Computed surface energy and band gap of films that contain sodium

The following table covers 15 films that contain sodium. It shows their calculated surface energy and band gap, obtained with PBE in FLEUR MaX-R8.1.

```
crystal	crystal structure	film	surface energy (J/m²)	band gap (eV)
NaF(001)	rock salt	7.0 Å	0.27	5.7
NaCl(110)	rock salt	12.1 Å	0.32	4.3
Na2Te(110)	antifluorite	15.5 Å	0.27	2.0
Na2ClF(110)	P4/mmm	13.3 Å	0.03	5.0
KNaCl2(11-20)	R-3m	10.6 Å	0.25	4.3
NaBi(110)	P4/mmm	4.9 Å	0.23	0.0
NaAgO(110)	half-Heusler	10.1 Å	0.16	0.0
NaLuO2(001)	I4_1/amd	5.0 Å	0.78	2.8
Na3HF2(100)	C2/m	10.0 Å	0.52	3.6
CsNaF2(11-20)	R-3m	9.5 Å	0.16	4.5
NaIn(110)	CsCl type	16.1 Å	0.16	0.0
KNaAu2(110)	P4/mmm	10.7 Å	0.22	0.0
NaH(110)	rock salt	6.8 Å	0.45	2.9
Na2Se(110)	antifluorite	14.5 Å	0.34	2.0
NaHg2(10-11)	P6/mmm	10.7 Å	0.24	0.0
```

We find no clear trend connecting surface energy and band gap for these crystals. The 4 crystals that contain fluorine have a mean band gap of 4.7 eV. For the rest, the mean is 1.7 eV.